Using MACE 0.3.16 at the MACE-MPA-0 level, we calculated the mean nearest-neighbour distance and maximum zone-centre phonon frequency without LO shift of 12 crystals that contain sulfur. The results are tabulated below.

| crystal | mean nearest-neighbour distance (Å) | max. phonon at Γ, no LO shift (cm⁻¹) |
|---|---|---|
| BaCa2PbS (P4/mmm) | 3.012 | 235.1 |
| Zr2HfS6 (Immm) | 2.693 | 265.4 |
| Ge6Te3Se2S (C2) | 2.686 | 226.1 |
| MnGe3Se2S2 (Imm2) | 2.612 | 207.8 |
| SrTi2SnS6 (P4/mmm) | 2.559 | 398.2 |
| ZnCd2Se2S (I-4m2) | 2.545 | 253.0 |
| Cu4TeSeS2 (P-6m2) | 2.521 | 186.3 |
| Zn5SnSe3S3 (P3m1) | 2.439 | 322.1 |
| NaLiTa2S6 (R3) | 2.394 | 456.0 |
| MgCuS2 (P-6m2) | 2.361 | 476.8 |
| WSnS4 (I-4) | 2.305 | 443.7 |
| Zr4SO7 (Pmm2) | 2.097 | 612.7 |

The mean nearest-neighbour distance and the maximum zone-centre phonon frequency without LO shift broadly move in opposite directions: crystals with a larger mean nearest-neighbour distance mostly show a lower maximum zone-centre phonon frequency without LO shift. For Zr2HfS6 and Cu4TeSeS2 the pattern is reversed: Zr2HfS6 has the larger mean nearest-neighbour distance (2.693 Å vs 2.521 Å) but the higher maximum zone-centre phonon frequency without LO shift (265.4 cm⁻¹ vs 186.3 cm⁻¹). At 612.7 cm⁻¹, the maximum zone-centre phonon frequency without LO shift of Zr4SO7 is the highest in the set. At the other end, Cu4TeSeS2 has a maximum zone-centre phonon frequency without LO shift of 186.3 cm⁻¹. For the 5 entries that contain selenium, the mean maximum zone-centre phonon frequency without LO shift comes to 239.1 cm⁻¹. For all other entries it is 412.6 cm⁻¹.